For 8 films that contain tantalum, surface energy, mean nearest-neighbour distance and density of states near the Fermi level were calculated with PBEsol using Quantum ESPRESSO. The results are listed below.

| crystal | crystal structure | film | surface energy (J/m²) | mean nearest-neighbour distance (Å) | DOS within 0.2 eV of the Fermi level (states/eV per atom) |
|---|---|---|---|---|---|
| TaW2C3(11-20) | P-6m2 | 8.8 Å | 3.730 | 2.117 | 0.52 |
| Ta2NbCN2(010) | Amm2 | 18.3 Å | 3.584 | 2.067 | 0.38 |
| TaW3(010) | Cmmm | 4.5 Å | 3.308 | 2.601 | 1.17 |
| TaNb2N3(010) | Amm2 | 8.8 Å | 3.301 | 2.141 | 0.51 |
| HfTaSi(010) | Ima2 | 6.3 Å | 3.186 | 2.590 | 1.01 |
| Ta2B(001) | Pbcn | 5.6 Å | 2.981 | 2.219 | 0.86 |
| TaAlRu2(110) | Heusler | 6.5 Å | 2.942 | 2.586 | 0.77 |
| HfTa3(010) | Cmmm | 11.8 Å | 2.233 | 2.818 | 1.44 |

The table shows a tendency for mean nearest-neighbour distance to be larger where density of states near the Fermi level is higher. TaW2C3(11-20) and TaNb2N3(010) run against this tendency. TaW2C3(11-20) has the higher density of states near the Fermi level, 0.52 states/eV per atom against 0.51 states/eV per atom, yet its mean nearest-neighbour distance is smaller: 2.117 Å against 2.141 Å. Of all entries, HfTa3(010) shows the highest density of states near the Fermi level and Ta2NbCN2(010) the lowest: 1.44 states/eV per atom against 0.38 states/eV per atom.